**Ionisation energy, electron affinity and band gap of single layers, calculated values**

Here are the calculated ionisation energy, electron affinity and band gap for 8 single layers, obtained with PBEsol+D3(BJ) in GPAW. Structure relaxation was done earlier, with PBE.

| crystal | ionisation energy (eV) | electron affinity (eV) | band gap (eV) |
|---|---|---|---|
| BiSbS3 | 5.978 | 5.33 | 0.6 |
| BiSbSeS2 | 5.841 | 5.27 | 0.6 |
| Bi3Sb3Se5S4 | 5.734 | 5.18 | 0.6 |
| BiSbSe3 | 5.680 | 5.12 | 0.6 |
| Bi3Sb3Se8S | 5.670 | 5.11 | 0.6 |
| LaBiSe2O | 5.384 | 4.52 | 0.9 |
| LaBiS2O | 5.319 | 4.50 | 0.8 |
| LaBiSeSO | 5.276 | 4.44 | 0.8 |

Sorted by electron affinity, the crystals stand in exactly the same order as sorted by ionisation energy.